So far, 19 crystals of four elements have been calculated with PET-OMat-S in UPET, and their density, bulk modulus and Debye temperature are listed in the table.

```
crystal             density (g/cm³)  bulk modulus (GPa)  elastic Debye temperature (K)
Ni2Pt2SiGe (P4mm)              12.6                 193                          281.8
AlCuIrRu (P4mm)                11.8                 196                          361.3
Ta2Co4Si3Ge (Amm2)              9.6                 198                          408.6
HfTiNbN3 (P-3m1)                9.3                 269                          566.8
TiTaCrN3 (P-3m1)                9.2                 247                          553.0
Ti2TaC2N (P-3m1)                8.4                 265                          672.3
ZrNb3Mo2C3 (P3m1)               7.8                 202                          442.4
Al3InCo2Ni2 (I4mm)              7.0                 152                          419.5
TiNbSi2Ge2 (C2)                 6.1                 140                          529.2
AlAuC2N4 (C2/m)                 5.1                  88                          430.2
Al3GaIn2N6 (P3m1)               5.1                 157                          587.9
ZnCd3Se3S (R3m)                 5.1                  49                          210.4
AlGaInAs3 (Cc)                  4.7                  58                          295.3
Al2In4As3P3 (Cm)                4.5                  59                          298.0
Sc3AlGa4As8 (Pm)                4.2                  56                          221.4
AlBAsN (P3m1)                   4.1                 137                          677.5
Mg2CdC3N6 (C2/m)                3.2                  90                          465.0
Al2B2P3N (Fmm2)                 2.8                 134                          753.9
Na3LiBr3Cl (R3m)                2.3                  16                          134.8
```

For density, the range runs from 2.3 g/cm³ for Na3LiBr3Cl up to 12.6 g/cm³ for Ni2Pt2SiGe. As a rule, a higher density goes along with a higher bulk modulus in this table. For ZnCd3Se3S and Al2B2P3N, things go the other way: ZnCd3Se3S leads in density with 5.1 g/cm³ against 2.8 g/cm³, but its bulk modulus is lower, at 49 GPa compared with 134 GPa.